Band gaps for a set of crystals that contain arsenic

Below are band gaps of 12 crystals that contain arsenic. They come from HSE06@PBE calculations run in GPAW. Structure relaxation was done separately, with LDA. The mean atomic mass comes directly from the formula, not from the calculations.

| crystal | structure | band gap (eV) | mean atomic mass (u) |
|---|---|---|---|
| In3AsP2 | P3m1 | 1.1 | 80.22 |
| AlGaInAs3 | P3m1 | 1.1 | 72.72 |
| Al2In2SbAs3 | Pm | 1.1 | 78.77 |
| Al3Sb2As | Imm2 | 1.6 | 66.56 |
| Ga3AlAs4 | P-4m2 | 1.8 | 66.98 |
| AlIn2AsP2 | Imm2 | 1.9 | 65.58 |
| Al2AsP | Pmn2_1 | 2.0 | 39.96 |
| Ga3AsP2 | P3m1 | 2.0 | 57.67 |
| Al2Ga3As4P | Cm | 2.0 | 59.38 |
| SnAs2O7 | P2_1/c | 3.8 | 38.05 |
| WAs2O7 | P2_1/c | 4.1 | 44.57 |
| LiAsO3 | R-3 | 5.6 | 25.97 |

For the 3 crystals that contain oxygen, the mean band gap is 4.5 eV. For the rest it is 1.6 eV. Sorting by the band gap roughly sorts the crystals by the mean atomic mass in reverse. One exception involves Ga3AlAs4 and Al3Sb2As. Of the two, Ga3AlAs4 has the larger band gap, 1.8 eV to 1.6 eV. Its mean atomic mass, at 66.98 u, is higher than the 66.56 u of Al3Sb2As.